**Calculated surface energy, electron affinity and band gap for films with (110) faces that contain oxygen**

Calculations with PBE, performed in GPAW, provide the surface energy, electron affinity and band gap of the 13 films with (110) faces that contain oxygen tabulated below.

```
crystal         crystal structure    film  surface energy (J/m²)  electron affinity (eV)  band gap (eV)
BaSrO2(110)                P4/mmm   5.4 Å                  0.307                     1.2          1.639
Pb2ClOF(110)                 Cmme   5.3 Å                  0.278                     2.5          3.020
ZrO2(110)                I4_1/amd   4.3 Å                  1.636                     2.6          2.701
Ba2YTaO6(110)               Fm-3m  12.0 Å                  1.247                     2.8          2.371
SnPbO2(110)                  Imma   3.9 Å                  0.461                     3.2          1.511
Ba2ZnMoO6(110)              Fm-3m  11.6 Å                  0.687                     3.5          1.902
Ta2O5(110)                   Cmmm  11.1 Å                  0.593                     4.1          2.366
TaBiO4(110)              I4_1/amd   8.0 Å                  0.562                     4.4          2.991
HfTiO4(110)              I4_1/amd   4.8 Å                  0.887                     4.4          3.113
NbNO(110)                  I4_1md   5.6 Å                  1.091                     4.5          1.885
CdO(110)              zinc blende   3.6 Å                  0.606                     4.6          1.060
TaAlO4(110)                I4_1md   6.9 Å                  1.175                     4.8          3.189
BiVO4(110)               I4_1/amd  10.5 Å                  0.405                     5.1          2.525
```

No clear relation between band gap and surface energy can be seen in this table.